## Calculated mean nearest-neighbour distance, surface energy and band gap for films that contain sulfur

Below are mean nearest-neighbour distance, surface energy and band gap of 9 films that contain sulfur. All values were calculated in CP2K with LDA.

```
crystal	crystal structure	film	mean nearest-neighbour distance (Å)	surface energy (J/m²)	band gap (eV)
NiS(11-20)	R3m	14.1 Å	2.17	1.0	0.000
Sn2SeS(100)	Pmn2_1	8.2 Å	2.59	0.5	0.852
TiMo2S4(010)	C2/m	4.7 Å	2.32	1.4	0.000
CdS(10-10)	NiAs type	6.6 Å	2.65	0.6	0.805
Al2CS(11-20)	R3m	5.2 Å	1.97	1.6	0.000
TiSnS4(110)	Imma	10.0 Å	2.36	0.4	0.763
Pb2SeS(11-20)	R3m	4.2 Å	2.69	0.3	1.422
PbS(110)	rock salt	6.3 Å	2.83	0.8	0.000
Zn3Hg2SeS4(010)	Imm2	7.9 Å	2.32	0.5	1.000
```

Mean band gap: 1.091 eV for the 3 crystals that contain selenium, 0.261 eV for the rest. As the surface energy rises, the band gap mostly falls. Compared with TiSnS4(110), Sn2SeS(100) has the higher surface energy (0.5 J/m² against 0.4 J/m²), yet its band gap of 0.852 eV is larger than the 0.763 eV of TiSnS4(110).